For 14 crystals that contain zinc, we calculated the shear modulus and maximum zone-centre phonon frequency without LO shift with r2SCAN, using the unnamed code. The results are collected in the table below.

| crystal | structure | shear modulus (GPa) | max. phonon at Γ, no LO shift (cm⁻¹) |
|---|---|---|---|
| ZnAl2Se4 | I-4 | 27.5 | 378 |
| MgZr4ZnO10 | Amm2 | 57.3 | 718 |
| NaScZn4As4 | P2/m | 41.3 | 231 |
| ZnCdCu2O4 | P4/mmm | 44.3 | 582 |
| ZnS | R3m | 35.4 | 341 |
| MgZn2Se3 | P3m1 | 24.3 | 313 |
| Zn6SnO8 | Fm-3m | 63.5 | 608 |
| CaZnO2 | P-6m2 | 35.8 | 535 |
| Mn2ZnO6 | P-31m | 61.1 | 653 |
| TiZnCu2S4 | I-42m | 23.8 | 411 |
| Mg2ZnCdO4 | P4/mmm | 85.8 | 572 |
| ZnS | wurtzite | 35.2 | 339 |
| MgHf2ZnO6 | R3 | 65.9 | 672 |
| ZnO | wurtzite | 42.0 | 546 |

In most cases, the crystal with the higher maximum zone-centre phonon frequency without LO shift also has the higher shear modulus. Against the tendency, the shear modulus of TiZnCu2S4 is lower than that of NaScZn4As4 (23.8 GPa against 41.3 GPa), even though TiZnCu2S4 has the higher maximum zone-centre phonon frequency without LO shift (411 cm⁻¹ against 231 cm⁻¹). The tendency also fails for MgZr4ZnO10 and Mg2ZnCdO4. Although the maximum zone-centre phonon frequency without LO shift of MgZr4ZnO10 (718 cm⁻¹) is higher than that of Mg2ZnCdO4 (572 cm⁻¹), the shear modulus of MgZr4ZnO10 (57.3 GPa) is lower than that of Mg2ZnCdO4 (85.8 GPa).